Density and lattice parameter a of crystals of space group I-4 that contain oxygen

The density and lattice parameter a of 6 crystals of space group I-4 that contain oxygen were calculated with HSE06 in the unnamed code and are gathered in the table that follows. Unlike the other columns, the mean atomic mass comes from the formula alone and not from the calculations.

```json
[
  {"crystal": "LiAgB2O4", "density (g/cm³)": 4.911, "a (Å)": 4.4985, "mean atomic mass (u)": 25.1},
  {"crystal": "LaYV2O8", "density (g/cm³)": 5.042, "a (Å)": 5.1013, "mean atomic mass (u)": 38.1},
  {"crystal": "MnAlCdAgO4", "density (g/cm³)": 5.558, "a (Å)": 5.0183, "mean atomic mass (u)": 45.8},
  {"crystal": "SrCaTiPtO6", "density (g/cm³)": 6.658, "a (Å)": 5.4466, "mean atomic mass (u)": 46.7},
  {"crystal": "BaSrAgSbO6", "density (g/cm³)": 6.559, "a (Å)": 5.5093, "mean atomic mass (u)": 55.1},
  {"crystal": "Lu2VBiO8", "density (g/cm³)": 8.409, "a (Å)": 5.1387, "mean atomic mass (u)": 61.5}
]
```

There is a broad tendency for the lattice parameter a to follow the mean atomic mass, so that a higher mean atomic mass mostly comes with a larger lattice parameter a. Among the crystals that break the pattern are MnAlCdAgO4 and LaYV2O8, where a higher mean atomic mass for MnAlCdAgO4 (45.8 u against 38.1 u) goes with a smaller lattice parameter a (5.0183 Å against 5.1013 Å). The largest lattice parameter a in the set belongs to BaSrAgSbO6 (5.5093 Å), and the smallest belongs to LiAgB2O4 (4.4985 Å).